### Calculated density and volume per atom of crystals that contain caesium

The table lists the density and volume per atom of 12 crystals that contain caesium, calculated with PBE in the unnamed plane-wave code. The mean atomic mass is not a calculated result but follows from the formula.

| crystal | structure | density (g/cm³) | volume per atom (Å³) | mean atomic mass (u) |
|---|---|---|---|---|
| Cs4Br | Pm-3m | 2.35 | 86.3 | 122.31 |
| Cs3In | Cu3Au type | 3.05 | 70.0 | 128.39 |
| CsEu | WC type | 3.42 | 69.1 | 142.44 |
| CsAg | WC type | 3.52 | 56.8 | 120.39 |
| CsBr2 | fluorite | 3.15 | 51.4 | 97.57 |
| CsTl | P4/mmm | 5.54 | 50.6 | 168.64 |
| CsIn | wurtzite | 4.09 | 50.3 | 123.86 |
| CsRh2 | P4/nmm | 5.26 | 35.6 | 112.91 |
| Cs2Ir2B3Bi2 | P-3m1 | 5.93 | 34.3 | 122.29 |
| CsAg2 | cubic Laves | 6.53 | 29.5 | 116.22 |
| CsGe3 | P6/mmm | 5.13 | 28.4 | 87.70 |
| CsVCoN3 | P4mm | 4.60 | 17.1 | 47.47 |

Cs4Br has the largest volume per atom, 86.3 Å³, and CsVCoN3 the smallest, 17.1 Å³. Density and volume per atom tend to move in opposite directions, a higher density mostly paired with a smaller volume per atom.

Against this tendency, CsTl has a higher density than CsVCoN3 (5.54 g/cm³ against 4.60 g/cm³) and yet a larger volume per atom (50.6 Å³ against 17.1 Å³). Density equals mean atomic mass divided by volume per atom. For CsTl the volume per atom is larger than for CsVCoN3, but the mean atomic mass is larger still (168.64 u against 47.47 u), so CsTl is denser. Cs2Ir2B3Bi2 is a further exception: its density is higher than that of CsGe3 (5.93 g/cm³ against 5.13 g/cm³), yet its volume per atom is larger (34.3 Å³ against 28.4 Å³). With heavier atoms on average (122.29 u against 87.70 u), Cs2Ir2B3Bi2 ends up denser than CsGe3, even though each of its atoms occupies more volume.